# The Drude plasma energy, density, phonon-limited resistivity at 300 K and electron mean free path at 300 K of crystals that contain hafnium

In the table, 6 crystals that contain hafnium appear with their Drude plasma energy, density, phonon-limited resistivity at 300 K and electron mean free path at 300 K. Each value was calculated with r2SCAN in the unnamed code.

\begin{tabular}{lrrrr}
\hline
crystal & Drude plasma energy (eV) & density (g/cm³) & resistivity from phonons at 300 K (μΩ cm) & electron mean free path at 300 K (nm) \\
\hline
ScHfAl (P4/nmm) & 2.81 & 6.29 & 69.83 & 3.0 \\
HfWSi (Ima2) & 2.80 & 13.32 & 44.54 & 5.5 \\
HfB (Cmcm) & 5.10 & 12.18 & 17.37 & 6.9 \\
HfRh3 (Cu3Au type) & 6.13 & 13.48 & 11.38 & 7.9 \\
LaHfN2 (R-3m) & 5.27 & 10.02 & 21.57 & 6.7 \\
HfTaVN3 (P-6) & 3.18 & 11.41 & 53.29 & 4.5 \\
\hline
\end{tabular}

The density was highest for HfRh3 and lowest for ScHfAl, with values of 13.48 g/cm³ and 6.29 g/cm³. On the whole, the phonon-limited resistivity at 300 K was lower where the density was higher. One exception was HfWSi. Its density of 13.32 g/cm³ was higher than the 12.18 g/cm³ of HfB, but its phonon-limited resistivity at 300 K of 44.54 μΩ cm was higher than the 17.37 μΩ cm of HfB. Although their densities were close (13.32 g/cm³ for HfWSi, 13.48 g/cm³ for HfRh3), the phonon-limited resistivities at 300 K differed clearly: 44.54 μΩ cm against 11.38 μΩ cm.